**The mean nearest-neighbour distance and surface energy of films with (11-20) faces**

For 13 films with (11-20) faces, we calculated the mean nearest-neighbour distance and surface energy with SevenNet-l3i5 in SevenNet 0.13.0, and the results are listed in the table.

```
crystal           crystal structure    film  mean nearest-neighbour distance (Å)  surface energy (J/m²)
Ru(11-20)                       hcp   9.5 Å                               2.6388                   3.18
MnCo(11-20)                 WC type   8.5 Å                               2.3792                   3.00
TaNbC2(11-20)                 P-6m2   7.4 Å                               2.1116                   1.94
Fe(11-20)                       hcp   4.9 Å                               2.3299                   1.86
NbSiC2(11-20)                  P3m1   4.8 Å                               1.8970                   1.65
ZnGeN2(11-20)                  P3m1   9.5 Å                               1.8725                   1.01
SiC3(11-20)                     R3m   8.5 Å                               1.6045                   0.97
HfSe(11-20)                 WC type   5.2 Å                               2.7109                   0.96
CoAgAs2(11-20)                P-3m1   5.7 Å                               2.4089                   0.89
Ti2PBr(11-20)                 P-6m2   5.1 Å                               2.5148                   0.80
AlGa2As2P(11-20)               P3m1  10.0 Å                               2.4071                   0.63
In2PN(11-20)                    R3m   5.7 Å                               2.2203                   0.60
Ga2PN(11-20)                   P3m1   5.3 Å                               2.0057                   0.42
```

If we sort the table by surface energy, Ru(11-20) comes out on top with 3.18 J/m² and Ga2PN(11-20) at the bottom with 0.42 J/m². Sorting the table by mean nearest-neighbour distance does not put the surface energy in any recognisable order. Take MnCo(11-20) and AlGa2As2P(11-20). Their mean nearest-neighbour distances are close, 2.3792 Å and 2.4071 Å, while their surface energies are clearly apart, 3.00 J/m² and 0.63 J/m².